# Crystals of two elements: density and volume per atom

The table below holds 9 crystals of two elements. Its columns give the density and volume per atom. The values come from calculations with PBE in the unnamed plane-wave code. The mean atomic mass follows from the formula, not from the calculations.

```json
[
  {"crystal": "BaTa3", "structure": "Cu3Au type", "density (g/cm³)": 12.85, "volume per atom (Å³)": 22.0, "mean atomic mass (u)": 170.04},
  {"crystal": "HgH", "structure": "WC type", "density (g/cm³)": 11.41, "volume per atom (Å³)": 14.7, "mean atomic mass (u)": 100.80},
  {"crystal": "Hf4C3", "structure": "P6/mmm", "density (g/cm³)": 10.98, "volume per atom (Å³)": 16.2, "mean atomic mass (u)": 107.14},
  {"crystal": "Hf3O2", "structure": "P-3m1", "density (g/cm³)": 10.34, "volume per atom (Å³)": 18.2, "mean atomic mass (u)": 113.49},
  {"crystal": "SnSe", "structure": "P6_3/mmc", "density (g/cm³)": 4.76, "volume per atom (Å³)": 34.5, "mean atomic mass (u)": 98.84},
  {"crystal": "MgI2", "structure": "fluorite", "density (g/cm³)": 4.33, "volume per atom (Å³)": 35.5, "mean atomic mass (u)": 92.70},
  {"crystal": "BeAs3", "structure": "P6_3/mmc", "density (g/cm³)": 3.75, "volume per atom (Å³)": 25.9, "mean atomic mass (u)": 58.44},
  {"crystal": "BaCa2", "structure": "I4/mmm", "density (g/cm³)": 2.46, "volume per atom (Å³)": 48.9, "mean atomic mass (u)": 72.50},
  {"crystal": "CaB6", "structure": "P4/mmm", "density (g/cm³)": 2.06, "volume per atom (Å³)": 12.1, "mean atomic mass (u)": 14.99}
]
```

The range of the density runs from 2.06 g/cm³ for CaB6 to 12.85 g/cm³ for BaTa3. Crystals with a higher density mostly have a higher mean atomic mass as well. This is a tendency, not a strict rule. HgH and Hf3O2 do not fit the tendency. HgH has a higher density (11.41 g/cm³, against 10.34 g/cm³ for Hf3O2). Its mean atomic mass is lower all the same (100.80 u, against 113.49 u). The less dense crystal here is Hf3O2. This holds although its atoms are heavier. Its volume per atom is 18.2 Å³. For HgH, the volume per atom is only 14.7 Å³. The extra room more than cancels the extra mass.